What follows is a table of 12 point defects in crystals that contain silicon. The distance to the site's neighbours and change in volume per atom given for each were calculated in UPET with PET-MAD-S 1.6.

```
crystal	crystal structure	defect	mean distance to neighbours (Å)	change in volume (%)
BaSi2	CdI2 type	Sr-doped, cell of 27 atoms	3.274	-0.6
Li4Mg2SiSn	Cmm2	Sb-doped, cell of 32 atoms	3.097	0.2
TaV2MoSi4	Pmm2	12.5% Zr	2.834	2.5
NiPtSi2	Pmn2_1	12.5% In	2.699	4.0
TiSi2	Fddd	As-doped, cell of 36 atoms	2.691	0.5
Zr3HfSi4S4	I4mm	25% As	2.675	1.1
PtSi	Pnma	12.5% Ga	2.661	0.5
CaSi	Cmcm	Ge-doped, cell of 32 atoms	2.519	0.3
SiGe11	Cm	As-doped, cell of 24 atoms	2.512	0.8
Si3Ge2	C2/m	Al-doped, cell of 30 atoms	2.435	0.9
SiGe2C	Pmm2	B-doped, cell of 32 atoms	2.079	0.9
LuNbSi2O8	I-4m2	Ge-doped, cell of 48 atoms	1.739	0.9
```

Between the distance to the site's neighbours and the change in volume per atom no clear relation can be seen in this table. A similar distance to the site's neighbours does not mean a similar change in volume per atom, as NiPtSi2 with 12.5% In and As-doped TiSi2 show. Their distance to the site's neighbours is 2.699 Å and 2.691 Å, their change in volume per atom 4.0 % and 0.5 %. The largest distance to the site's neighbours in the table belongs to Sr-doped BaSi2 (3.274 Å), the smallest to Ge-doped LuNbSi2O8 (1.739 Å).